### Computed mean nearest-neighbour distance and band gap of sheets that contain selenium

Below are 12 sheets that contain selenium. Their mean nearest-neighbour distance and band gap come from calculations with PBE+D3(BJ), run in GPAW 26.7.0.

<table>
<tr><th>crystal</th><th>form</th><th>mean nearest-neighbour distance (Å)</th><th>band gap (eV)</th></tr>
<tr><td>CuSe</td><td>3 layers</td><td>2.4113</td><td>0.000</td></tr>
<tr><td>TiMo3Se2S6</td><td>2 layers</td><td>2.4203</td><td>0.000</td></tr>
<tr><td>PtSeS</td><td>parallel, Se over S</td><td>2.4438</td><td>0.874</td></tr>
<tr><td>AlAuSe2</td><td>3 layers</td><td>2.4482</td><td>0.477</td></tr>
<tr><td>PtSe2</td><td>single layer</td><td>2.5172</td><td>1.319</td></tr>
<tr><td>Ta2Nb2Se7S</td><td>single layer</td><td>2.5509</td><td>0.000</td></tr>
<tr><td>W2TeSe3</td><td>single layer</td><td>2.5664</td><td>1.462</td></tr>
<tr><td>TaSe2</td><td>single layer</td><td>2.6009</td><td>0.000</td></tr>
<tr><td>TaBiSe4</td><td>single layer</td><td>2.6284</td><td>0.000</td></tr>
<tr><td>HfTeSe</td><td>2 layers</td><td>2.7363</td><td>0.000</td></tr>
<tr><td>ZrTeSe</td><td>parallel, Se over Se</td><td>2.7481</td><td>0.000</td></tr>
<tr><td>Sc2Te2Se</td><td>single layer</td><td>2.7709</td><td>0.566</td></tr>
</table>

Knowing the mean nearest-neighbour distance of a crystal here tells us little about its band gap. The two are not clearly related. Sc2Te2Se has the largest mean nearest-neighbour distance in the table, 2.7709 Å. At the other end, CuSe has the smallest mean nearest-neighbour distance, 2.4113 Å.